For 13 crystals of three elements, density and formation energy were calculated with r2SCAN using VASP 6.6.1. The results are listed below.

```
crystal   structure  density (g/cm³)  formation energy (eV/atom)
CuAg2Sn       P-6m2              9.1                        0.21
TaNb5N6         P-6              8.8                       -1.39
ZrHf3N4        Imm2             12.2                       -1.96
Zn3Al2N4       C2/c              4.1                       -0.68
ZrTa2C3        Immm             11.6                       -0.87
ScGaO3          R3m              4.6                       -2.69
Sr3ZnO4        Cmmm              5.2                       -2.49
NaBiSe2        R-3m              6.0                       -0.86
CaSn2Sb2      P-3m1              5.4                       -0.24
YBiO3         P-3m1              7.9                       -2.53
Cd5PbTe6       C2/m              7.3                       -0.42
ZnSnO2     I4_1/amd              6.7                       -1.06
TiIr2Mo5      P-4m2             12.3                       -0.25
```

- Of all entries, TiIr2Mo5 shows the highest density and Zn3Al2N4 the lowest: 12.3 g/cm³ against 4.1 g/cm³.
- Density does not follow formation energy in any clear way across this table.
- ZrTa2C3 and NaBiSe2 have nearly the same formation energy, -0.87 eV/atom and -0.86 eV/atom, but clearly different density: 11.6 g/cm³ against 6.0 g/cm³.